# Crystals that contain manganese: Fermi velocity and maximum atomic spin moment

The table lists Fermi velocity and maximum atomic spin moment for 9 crystals that contain manganese, calculated with rSCAN in VASP. All geometries come from an earlier relaxation with PBE.

```
crystal,structure,mean Fermi velocity (×10⁵ m/s),max. spin moment of an atom (μB)
MnPt3,Cu3Au type,4.70,4.0
Mn2NiAu,P4/mmm,5.69,4.0
MnCo2Sb,Heusler,8.00,3.7
MnNi3,Cu3Au type,4.59,3.6
MnFe3,P4/mmm,3.12,3.0
NbMn,Cmmm,4.53,2.9
NbMnP2,P-3m1,3.66,2.7
MnW,Cmmm,4.51,2.6
TaMn,Cmmm,4.22,2.4
```

Where the maximum atomic spin moment is larger, the Fermi velocity is usually higher too. The trend fails for MnFe3 against MnW. Maximum atomic spin moment: 3.0 μB and 2.6 μB. Fermi velocity: 3.12 ×10⁵ m/s and 4.51 ×10⁵ m/s. So MnFe3 has the larger maximum atomic spin moment, yet its Fermi velocity is lower.